Maximum atomic spin moments for a set of crystals that contain selenium

Here are calculated values for 11 crystals that contain selenium, covering maximum atomic spin moments, obtained with r2SCAN using the unnamed plane-wave code. The geometries used here come from an earlier relaxation with PBE+D3(BJ). The mean atomic mass in the table is not a calculated result but follows directly from the formula.

| crystal | structure | max. spin moment of an atom (μB) | mean atomic mass (u) |
|---|---|---|---|
| YVTe2Se2 | P-6m2 | 1.941 | 92.17 |
| ZrHf2VSe8 | P-3m1 | 1.423 | 94.24 |
| VSnSe4 | P2/m | 1.379 | 80.92 |
| ScVTe2Se2 | P-6m2 | 1.358 | 84.84 |
| V2Sn2SeS7 | P3m1 | 1.262 | 53.56 |
| VSe2 | CdI2 type | 1.101 | 69.63 |
| V2Se3S | P-3m1 | 0.976 | 61.81 |
| VSeS | P-6m2 | 0.961 | 53.99 |
| VWSeS3 | P3m1 | 0.865 | 68.32 |
| ReW3Se8 | P-6m2 | 0.691 | 114.12 |
| ReMoSe2S2 | P-6m2 | 0.529 | 84.04 |

Comparing the maximum atomic spin moment with the mean atomic mass row by row, no consistent pattern shows up. The mean maximum atomic spin moment is 0.919 μB over the 5 crystals that contain sulfur and 1.316 μB over the others. YVTe2Se2 has the largest maximum atomic spin moment in the table at 1.941 μB, while ReMoSe2S2 has the smallest at 0.529 μB.